The table lists the minimum optical phonon frequency, volume per atom and formation energy of 12 crystals of space group I4/mmm that contain platinum. All values were calculated with MACE-MPA-0 in MACE.

| crystal | min. optical phonon at Γ (cm⁻¹) | volume per atom (Å³) | formation energy (eV/atom) |
|---|---|---|---|
| Co8Pt | 119 | 11.546 | −0.0124 |
| Fe2Co3Pt2 | 58 | 12.833 | −0.0433 |
| Fe12PdPt3 | 76 | 13.065 | −0.0400 |
| AgPt2BiO4 | 25 | 13.887 | −0.5252 |
| CuPt2 | 87 | 14.464 | −0.1043 |
| Fe2Pd3Pt2 | 58 | 14.640 | −0.1006 |
| Pt3Re | 96 | 15.169 | −0.0330 |
| NbAl5Pt2 | 56 | 15.204 | −0.6761 |
| CuPt8 | 78 | 15.272 | −0.0476 |
| Pd2Pt | 104 | 15.466 | −0.0208 |
| HfCo2Pt2 | 82 | 15.764 | −0.3965 |
| ZrCo2Pt2 | 78 | 16.059 | −0.3443 |

In most cases, a higher formation energy goes with a higher minimum optical phonon frequency. Compare Fe2Co3Pt2 with HfCo2Pt2. The formation energy is higher for Fe2Co3Pt2 (−0.0433 eV/atom) than for HfCo2Pt2 (−0.3965 eV/atom). Still, the minimum optical phonon frequency of Fe2Co3Pt2 is lower, at 58 cm⁻¹ against 82 cm⁻¹.